PySCF calculations at the PBE level provide the band gap and electron affinity listed here for 7 films with (001) faces. The crystal structures had been relaxed with r2SCAN before these calculations.

| crystal | crystal structure | film | band gap (eV) | electron affinity (eV) |
|---|---|---|---|---|
| LiBr(001) | rock salt | 13.8 Å | 5.0 | 1.85 |
| BaO2(001) | I4/mmm | 6.9 Å | 2.4 | 1.99 |
| BaSe(001) | rock salt | 6.7 Å | 2.2 | 1.94 |
| SrTe(001) | rock salt | 13.4 Å | 2.1 | 2.05 |
| CsI3(001) | Pnma | 15.1 Å | 1.9 | 4.10 |
| SnS2(001) | Fd-3m | 7.9 Å | 1.0 | 4.91 |
| InAs(001) | Pa-3 | 11.3 Å | 0.4 | 4.26 |

Crystals with a larger band gap mostly have a smaller electron affinity. Compared with BaSe(001), BaO2(001) has the larger band gap (2.4 eV against 2.2 eV), yet its electron affinity, at 1.99 eV against 1.94 eV, is larger.